We consider 11 crystals that contain gallium. Their volume per atom and density, given in the table, are results of PBEsol calculations carried out in VASP. The mean atomic mass in the table is not a result of the calculations. It follows directly from the chemical formula.

| crystal | structure | volume per atom (Å³) | mean atomic mass (u) | density (g/cm³) |
|---|---|---|---|---|
| Ga2SbP3 | P1 | 20.2 | 59.02 | 4.9 |
| GaPdH5 | P4/mmm | 7.9 | 25.88 | 5.4 |
| MgGaF5 | Immm | 12.5 | 27.00 | 3.6 |
| Ga2InN3 | P-3m1 | 10.4 | 49.38 | 7.9 |
| Rb2KGaF6 | Fm-3m | 17.0 | 39.37 | 3.8 |
| Ga2Tl | cubic Laves | 21.7 | 114.61 | 8.8 |
| Ga8Sb5As3 | R3m | 26.3 | 86.96 | 5.5 |
| GaSn3 | I4/mmm | 24.7 | 106.46 | 7.2 |
| GaInP2 | Ima2 | 22.7 | 61.62 | 4.5 |
| ScGa3P4 | Cmmm | 17.1 | 47.25 | 4.6 |
| GaIn3N4 | P3m1 | 14.4 | 58.78 | 6.8 |

Of the crystals in the table, Ga8Sb5As3 has the largest volume per atom, at 26.3 Å³, and GaPdH5 the smallest, at 7.9 Å³. A larger volume per atom is generally accompanied by a higher mean atomic mass in this table. Consider, as a counterexample, Rb2KGaF6 and Ga2InN3. The volume per atom is 17.0 Å³ for Rb2KGaF6 and 10.4 Å³ for Ga2InN3, whereas the mean atomic mass is 39.37 u and 49.38 u, so the mean atomic mass of Rb2KGaF6 is lower despite its larger volume per atom. A further exception should be recorded. Of Ga8Sb5As3 and Ga2Tl, it is Ga8Sb5As3 that has the larger volume per atom (26.3 Å³, compared with 21.7 Å³ for Ga2Tl). Nevertheless, its mean atomic mass is lower, with 86.96 u for Ga8Sb5As3 and 114.61 u for Ga2Tl.